This table gives calculated values, not measured ones: the densities of states near the Fermi level of 16 crystals of space group Cmmm, obtained with SCAN in VASP. Before these calculations, we relax all crystal structures with PBE. The formula alone fixes the mean atomic mass, so this column is not a calculated result.

```
crystal    DOS within 0.2 eV of the Fermi level (states/eV per atom)  mean atomic mass (u)
TaW5                                                           0.369                 183.4
TaW                                                            0.728                 182.4
BaSb2                                                          0.504                 127.0
Zr2InCdNi                                                      0.543                  93.7
TiNb3Ru4                                                       0.967                  91.4
InSbTe2O2                                                      0.283                  87.3
Zr2ZnInNi                                                      0.536                  84.3
LiZr2InNi                                                      0.775                  72.6
TiMo                                                           1.144                  71.9
TiNb                                                           1.625                  70.4
TaRuO4                                                         0.309                  57.7
ZrHfCr2N4                                                      0.323                  53.7
Zr4CN3                                                         0.276                  52.4
TiWO4                                                          0.611                  49.3
NbRuO4                                                         0.344                  43.0
VRuO4                                                          0.578                  36.0
```

The highest density of states near the Fermi level belongs to TiNb (1.625 states/eV per atom), the lowest to Zr4CN3 (0.276 states/eV per atom). We find no clear link between the mean atomic mass and the density of states near the Fermi level in this set.